### Films that contain magnesium: mean nearest-neighbour distance and surface energy

The table below lists the mean nearest-neighbour distance and surface energy of 12 films that contain magnesium. All values were calculated with SevenNet-0+D3(BJ) in SevenNet.

```
crystal         crystal structure    film  mean nearest-neighbour distance (Å)  surface energy (J/m²)
MgHgTe2(11-20)                R3m   6.9 Å                                2.768                  0.388
MgSe(110)             zinc blende  12.6 Å                                2.533                  0.700
MgCdS2(11-20)                 R3m   6.1 Å                                2.421                  0.731
MgSnP2(110)                 I-42d   8.4 Å                                2.486                  0.826
Mg3Zn2O5(010)                Immm   8.6 Å                                2.104                  1.184
MgSiN2(11-20)                P3m1   9.3 Å                                1.772                  1.292
MgZnO2(11-20)                P3m1   8.2 Å                                1.937                  1.454
MgSnN2(11-20)                P3m1   8.6 Å                                2.027                  1.472
MgO(10-10)               wurtzite   8.6 Å                                1.919                  1.621
MgZr2O5(001)                 Cmcm  10.4 Å                                1.989                  1.672
MgSiO3(001)                  Pnma   9.5 Å                                1.815                  1.784
Mg2ZnO3(001)                 Immm   4.5 Å                                2.081                  2.636
```

The surface energy is highest for Mg2ZnO3(001) (2.636 J/m²) and lowest for MgHgTe2(11-20) (0.388 J/m²). The mean nearest-neighbour distance and the surface energy tend to move in opposite directions here: a larger mean nearest-neighbour distance usually comes with a lower surface energy.

Compare Mg2ZnO3(001) with MgSiN2(11-20). Although Mg2ZnO3(001) has the larger mean nearest-neighbour distance (2.081 Å versus 1.772 Å), its surface energy of 2.636 J/m² is higher than the 1.292 J/m² of MgSiN2(11-20). Of the crystals in the table, 6 contain oxygen. Their mean surface energy is 1.725 J/m², while the others average 0.901 J/m². Although the mean nearest-neighbour distance of Mg3Zn2O5(010) (2.104 Å) is close to that of Mg2ZnO3(001) (2.081 Å), their surface energies differ clearly, at 1.184 J/m² and 2.636 J/m².